Ionisation energy, band gap and electron affinity for a set of films with (10-10) faces

The table lists ionisation energy, band gap and electron affinity for 9 films with (10-10) faces. All values were calculated with r2SCAN+rVV10 in VASP 6.6.1. The structures used here had earlier been relaxed with PBEsol.

| crystal | crystal structure | film | ionisation energy (eV) | band gap (eV) | electron affinity (eV) |
|---|---|---|---|---|---|
| ScGaO3(10-10) | P6_3/mmc | 8.6 Å | 5.48 | 1.9 | 3.606 |
| Ge(10-10) | P6_3/mmc | 6.9 Å, H-capped | 4.62 | 1.2 | 3.465 |
| AlN(10-10) | wurtzite | 10.8 Å | 5.91 | 3.1 | 2.784 |
| GaN(10-10) | wurtzite | 8.3 Å | 5.89 | 1.9 | 3.964 |
| InN(10-10) | wurtzite | 12.3 Å | 5.28 | 0.3 | 4.937 |
| LiBr(10-10) | wurtzite | 7.2 Å | 7.49 | 5.8 | 1.709 |
| MgO(10-10) | wurtzite | 14.3 Å | 5.70 | 3.4 | 2.255 |
| SnC(10-10) | wurtzite | 15.4 Å, H-capped | 4.61 | 1.8 | 2.854 |
| SiC(10-10) | NiAs type | 5.0 Å | 5.99 | 0.3 | 5.741 |

Crystals with a larger electron affinity mostly have a smaller band gap. The trend does not hold for GaN(10-10) and Ge(10-10). Although the electron affinity of GaN(10-10) is larger (3.964 eV versus 3.465 eV), its band gap is larger (1.9 eV versus 1.2 eV).